### Crystals of space group F-43m, computed longitudinal speed of sound, elastic constant C12 and mean nearest-neighbour distance

Calculated longitudinal speed of sound, elastic constant C12 and mean nearest-neighbour distance for 6 crystals of space group F-43m follow. Method: PBE, program: CP2K.

```
crystal  longitudinal speed of sound (km/s)  C12 (GPa)  mean nearest-neighbour distance (Å)
SiGe5N8                                8.62        140                                1.909
TaNbW2                                 4.66        177                                2.799
HfSiO4                                 6.48         98                                1.681
SnSiO4                                 7.03         90                                1.672
TiGeO4                                 7.44         85                                1.764
Hf5SiN8                                6.14        154                                2.009
```

A higher elastic constant C12 generally goes with a larger mean nearest-neighbour distance, though not in every case. Compare HfSiO4 and TiGeO4: elastic constant C12 is 98 GPa and 85 GPa, mean nearest-neighbour distance is 1.681 Å and 1.764 Å. So HfSiO4 has the higher elastic constant C12 but the smaller mean nearest-neighbour distance. Mean nearest-neighbour distance is largest for TaNbW2, at 2.799 Å, and smallest for SnSiO4, at 1.672 Å.